Table of crystals that contain aluminium with their effective electron masses

Calculations with r2SCAN, run in VASP 6.6.1, provide the effective electron masses of the 9 crystals that contain aluminium in the table below. Before these calculations, the crystal structures were relaxed with PBEsol. Unlike the other columns, the mean atomic mass comes from the formula alone, not from the calculations.

```
crystal    structure  electron mass (mₑ)  mean atomic mass (u)
Zn3AlInO6        R3m                0.23                    39
AlSnBrN2       I-4m2                0.13                    51
Al2GaInO6         R3                0.33                    33
AlIn2BN4          Cm                0.19                    40
Al2SbAs          R3m                0.13                    63
AlBiO3           R3m                0.31                    57
YAlInN3         C2/m                0.20                    45
AlGaO3            Cm                0.34                    29
ScAlGa2O6         R3                0.39                    31
```

As a rule, the effective electron mass is smaller where the mean atomic mass is higher. The tendency does not hold for AlBiO3 and AlIn2BN4. Although AlBiO3 has a higher mean atomic mass (57 u against 40 u), its effective electron mass is larger than that of AlIn2BN4 (0.31 mₑ against 0.19 mₑ). On average, the effective electron mass is 0.32 mₑ for the 5 crystals that contain oxygen and 0.16 mₑ for the rest. Some of these crystals exist only on paper, and calculations like these cannot show whether all of them can be made.